## Crystals that contain antimony: density and longitudinal speed of sound

Calculations with PET-MAD-S 1.6+D3(BJ) in UPET 0.3.1 gave the density and longitudinal speed of sound of 11 crystals that contain antimony, which are listed here.

| crystal | structure | density (g/cm³) | longitudinal speed of sound (km/s) |
|---|---|---|---|
| Al4SbAs3 | P-43m | 3.908 | 5.4 |
| Li6SbAs | P4/mmm | 3.252 | 5.0 |
| Al2SbAs | R3m | 4.039 | 5.0 |
| Ga4SbAs3 | Amm2 | 5.428 | 4.5 |
| TaNbSb2 | Imm2 | 10.238 | 4.4 |
| In4SbP3 | Amm2 | 5.096 | 4.3 |
| AlGa2Sb3 | P3m1 | 5.140 | 4.1 |
| In6Sb2As3P | Pmm2 | 5.570 | 4.0 |
| AlGaIn2Sb4 | Pmm2 | 5.362 | 3.8 |
| BaZnSbF | P4/nmm | 6.045 | 3.7 |
| CsHgSb | P6_3/mmc | 6.346 | 2.6 |

Al4SbAs3 shows the highest longitudinal speed of sound, 5.4 km/s, while CsHgSb shows the lowest longitudinal speed of sound, 2.6 km/s. Crystals with a higher density tend to have a lower longitudinal speed of sound.

The tendency does not hold for TaNbSb2 and AlGaIn2Sb4. The density of TaNbSb2 is higher, 10.238 g/cm³ against 5.362 g/cm³, but its longitudinal speed of sound, 4.4 km/s, is higher than that of AlGaIn2Sb4, 3.8 km/s. Likewise, Ga4SbAs3 has a higher density than In4SbP3 (5.428 g/cm³ and 5.096 g/cm³, respectively), while the longitudinal speed of sound of Ga4SbAs3 (4.5 km/s) is higher than that of In4SbP3 (4.3 km/s).

These calculations do not establish whether all of the crystals can be made. Some of them exist only on paper.